### Maximum atomic spin moment and gap between filled and empty levels of point defects in crystals that contain fluorine: calculated values

Calculations with HSE06@PBE in GPAW 26.7.0 were made for 13 point defects in crystals that contain fluorine, and the maximum atomic spin moment and gap between filled and empty levels obtained from them are listed below. The atomic positions and cells had been relaxed with PBEsol before the present calculations were made.

<table>
<tr><th>crystal</th><th>crystal structure</th><th>defect</th><th>max. spin moment of an atom (μB)</th><th>gap between filled and empty levels (eV)</th></tr>
<tr><td>CdSnF6</td><td>R-3</td><td>Sn vacancy, +1.2% biaxial strain in the (0001) plane, cell of 31 atoms</td><td>0.734</td><td>3.494</td></tr>
<tr><td>KLuF4</td><td>R-3m</td><td>Lu vacancy, cell of 23 atoms</td><td>0.417</td><td>3.577</td></tr>
<tr><td>CaF2</td><td>fluorite</td><td>F vacancy, cell of 23 atoms</td><td>0.029</td><td>1.413</td></tr>
<tr><td>NaF</td><td>rock salt</td><td>H interstitial, cell of 33 atoms</td><td>0.250</td><td>4.211</td></tr>
<tr><td>BeF2</td><td>P6_222</td><td>Sb-doped, cell of 27 atoms</td><td>0.351</td><td>2.312</td></tr>
<tr><td>GaF3</td><td>R-3c</td><td>4.17% S</td><td>0.482</td><td>2.935</td></tr>
<tr><td>TlPF6</td><td>R-3m</td><td>Pb-doped, cell of 32 atoms</td><td>0.259</td><td>1.107</td></tr>
<tr><td>CaPbF4</td><td>P2_1/m</td><td>6.25% O</td><td>0.248</td><td>1.377</td></tr>
<tr><td>PH4F</td><td>P6_3mc</td><td>H vacancy (next to 1 F), cell of 35 atoms</td><td>0.341</td><td>2.546</td></tr>
<tr><td>Tl2SiF6</td><td>Fm-3m</td><td>F vacancy, cell of 35 atoms</td><td>0.129</td><td>0.850</td></tr>
<tr><td>Na6S2ClO8F</td><td>Fm-3m</td><td>Cl-on-S antisite, cell of 36 atoms</td><td>0.137</td><td>1.975</td></tr>
<tr><td>RbKAl2F8</td><td>Cmmm</td><td>F interstitial, cell of 25 atoms</td><td>0.449</td><td>3.700</td></tr>
<tr><td>BaClF</td><td>P4/nmm</td><td>Cl vacancy, cell of 23 atoms</td><td>0.016</td><td>1.096</td></tr>
</table>

Among the crystals of the table, the Sn vacancy in CdSnF6 had the largest maximum atomic spin moment, at 0.734 μB, and the Cl vacancy in BaClF the smallest, at 0.016 μB. Crystals with a larger gap between filled and empty levels tended to have a larger maximum atomic spin moment as well. One exception was the H interstitial in NaF: its gap between filled and empty levels was larger than that of GaF3 with 4.17% S (4.211 eV against 2.935 eV), yet its maximum atomic spin moment, 0.250 μB, was smaller than the 0.482 μB of GaF3 with 4.17% S.